The table below covers 6 crystals of space group R-3 that contain oxygen. The mean nearest-neighbour distance, basal-plane lattice thermal conductivity at 300 K and static permittivity in it were calculated with PBEsol, using VASP 6.6.1.

| crystal | mean nearest-neighbour distance (Å) | basal-plane lattice thermal conductivity at 300 K (W/(m K)) | static relative permittivity |
|---|---|---|---|
| LiAlC2O6 | 1.4411 | 12.39 | 8.0 |
| CsAlC2O6 | 1.5236 | 4.15 | 6.4 |
| CaSnB2O6 | 1.5490 | 12.01 | 9.1 |
| Li8PtO6 | 1.9154 | 4.27 | 10.3 |
| Li8SnO6 | 1.9225 | 4.74 | 11.1 |
| CdTiO3 | 1.9501 | 5.93 | 21.6 |

For mean nearest-neighbour distance, the two ends are CdTiO3 at 1.9501 Å and LiAlC2O6 at 1.4411 Å. A crystal with a higher static permittivity here usually also has a larger mean nearest-neighbour distance, though it isn't a strict rule. If you compare LiAlC2O6 with CsAlC2O6, it goes against the trend. LiAlC2O6 has the higher static permittivity (8.0 against 6.4), and still its mean nearest-neighbour distance (1.4411 Å) is smaller than that of CsAlC2O6 (1.5236 Å).